The effective electron mass and band gap of 6 crystals of three elements appear in the table that follows. They come from calculations with LDA, carried out in GPAW 26.7.0. Before these calculations were made, each structure was relaxed using PBEsol. We should add that the mean atomic mass comes from the formula of each crystal rather than from the calculations.

```
crystal           electron mass (mₑ)  band gap (eV)  mean atomic mass (u)
Os4Si3Ge (R3)                   1.73            0.4                 114.7
Rb4HgP2 (R-3m)                  0.27            0.6                  86.3
Al3Sb2As (P3m1)                 0.08            0.3                  66.6
BaSb2O6 (P-31m)                 0.42            2.9                  53.0
Na2PtH4 (I4/mmm)                0.51            1.9                  35.0
GaAlN2 (Pmc2_1)                 0.26            3.1                  31.2
```

The band gap is largest for GaAlN2 (3.1 eV) and smallest for Al3Sb2As (0.3 eV). As a general tendency, where the band gap is larger, the mean atomic mass is lower. Compare Os4Si3Ge with Al3Sb2As. The band gap of Os4Si3Ge is larger (0.4 eV against 0.3 eV), while its mean atomic mass is higher (114.7 u against 66.6 u). Band gaps obtained with LDA tend to be smaller than the measured gaps.